**Calculated mean nearest-neighbour distance and minimum optical phonon frequency of crystals of three elements**

The table lists the mean nearest-neighbour distance and minimum optical phonon frequency of 6 crystals of three elements, calculated with PBEsol in CP2K.

```
crystal              mean nearest-neighbour distance (Å)  min. optical phonon at Γ (cm⁻¹)
GeSn3O8 (R-3)                                       2.00                               73
AlGa2P3 (I-4m2)                                     2.37                              -80
Al4Sb3P (P-43m)                                     2.54                               65
Ge2SnPb (Pmm2)                                      2.65                               21
YPtP (half-Heusler)                                 2.70                              145
ScAlSb2 (P4/mmm)                                    2.88                              -77
```

The mean nearest-neighbour distance shows no obvious dependence on the minimum optical phonon frequency across the table. ScAlSb2 has the largest mean nearest-neighbour distance in the table, at 2.88 Å, while GeSn3O8 has the smallest, at 2.00 Å.

Where a phonon frequency is shown with a minus sign, it is imaginary, and the structure cannot be regarded as stable in this form.